Here you'll find 13 point defects in crystals that contain nickel. For each, the defect formation energy, outward shift of the neighbours and maximum shift of a host atom were calculated with SevenNet-0 in SevenNet 0.13.0.

| crystal | crystal structure | defect | defect formation energy (eV) | mean outward shift of neighbours (Å) | max. shift of a host atom (Å) |
|---|---|---|---|---|---|
| CoNi2Si6 | P-3m1 | Ni-on-Si antisite (next to 1 Co and 3 Ni), cell of 36 atoms | -0.616 | 0.17 | 0.21 |
| CoNiSi4 | R-3m | Co-on-Ni antisite, cell of 24 atoms | -0.304 | -0.04 | 0.04 |
| Ni2Pd | P-3m1 | Pd-on-Ni antisite, cell of 27 atoms | -0.166 | 0.04 | 0.09 |
| NiSe | NiAs type | Se vacancy, cell of 31 atoms | 0.494 | 0.30 | 0.34 |
| NiPtMo | Imm2 | Mo-on-Ni antisite, cell of 27 atoms | 0.522 | 0.02 | 0.07 |
| Fe4Co3Ni | Im-3m | Ni vacancy, cell of 31 atoms | 0.986 | -0.10 | 0.10 |
| Mn3Co2Ni7 | P2/m | Ni vacancy (site 5 of 5), cell of 23 atoms | 1.012 | -0.02 | 0.16 |
| FeNi | WC type | Fe vacancy, cell of 35 atoms | 1.089 | -0.02 | 0.03 |
| Al4Ni | R-3m | Al vacancy (3-fold site), cell of 34 atoms | 1.104 | -0.03 | 0.05 |
| In2Ni3S2 | R-3m | In vacancy (6-fold site), cell of 27 atoms | 1.201 | 0.08 | 0.08 |
| YNi2B2C | I4/mmm | Ni vacancy, cell of 29 atoms | 1.563 | 0.11 | 0.12 |
| Ni3PdRu4Si4 | Pm | Pd-on-Si antisite (next to 2 Ni, 2 Pd and 5 Ru), cell of 24 atoms | 2.261 | 0.10 | 0.19 |
| Al6Co3NiRu2 | Pmmm | Al vacancy (next to 6 Al, 4 Co, 2 Ni and 2 Ru), cell of 23 atoms | 3.381 | -0.02 | 0.09 |

- At 0.34 Å, the maximum shift of a host atom of the Se vacancy in NiSe is the largest maximum shift of a host atom here. The smallest maximum shift of a host atom is that of the Fe vacancy in FeNi, at 0.03 Å.
- The maximum shift of a host atom and the outward shift of the neighbours mostly move together, so a larger maximum shift of a host atom usually means a larger outward shift of the neighbours.
- The Ni vacancy in Fe4Co3Ni and the Mo-on-Ni antisite in NiPtMo go against the trend. With 0.10 Å against 0.07 Å, the Ni vacancy in Fe4Co3Ni has the larger maximum shift of a host atom, yet its outward shift of the neighbours of -0.10 Å is smaller than the 0.02 Å of the Mo-on-Ni antisite in NiPtMo.
- The same happens with the Ni vacancy in Mn3Co2Ni7 and the In vacancy in In2Ni3S2: the Ni vacancy in Mn3Co2Ni7 has the larger maximum shift of a host atom, 0.16 Å versus 0.08 Å, while its outward shift of the neighbours is smaller, -0.02 Å versus 0.08 Å.

All defects here are neutral. Their energies refer to atoms exchanged with the pure elements.